Electron mean free path at 300 K, formation energy and basal-plane phonon-limited resistivity at 300 K of crystals that contain tungsten

For 11 crystals that contain tungsten we calculated the electron mean free path at 300 K, formation energy and basal-plane phonon-limited resistivity at 300 K with PBEsol, using the unnamed plane-wave code, and collected the results in the table below.

```
crystal            electron mean free path at 300 K (nm)  formation energy (eV/atom)  basal-plane phonon-limited resistivity at 300 K (μΩ cm)
AlRh2W (P4/mmm)                                       23                      -0.626                                                      8.8
VW3CN3 (P3m1)                                          3                      -0.502                                                     39.7
ZrAlWC (P6_3mc)                                        6                      -0.432                                                     25.2
Ti2AlW (P4/mmm)                                        6                      -0.290                                                     20.0
ZrAl2W3C2 (P3m1)                                       7                      -0.226                                                     18.0
TiTaAlW (P4mm)                                         5                      -0.222                                                     41.8
TaAl5CuW (P4/mmm)                                      4                      -0.152                                                     61.4
Al2W5Mo (P-4m2)                                        6                      -0.104                                                     23.7
V2W (I4/mmm)                                           4                      -0.058                                                     12.1
WGe2 (I4/mmm)                                          8                      -0.033                                                     43.6
Re2W3 (R-3m)                                           5                       0.083                                                     13.9
```

Re2W3 has the highest formation energy in the table, at 0.083 eV/atom. The lowest formation energy belongs to AlRh2W, at -0.626 eV/atom. Within this set, there is no clear link between electron mean free path at 300 K and formation energy.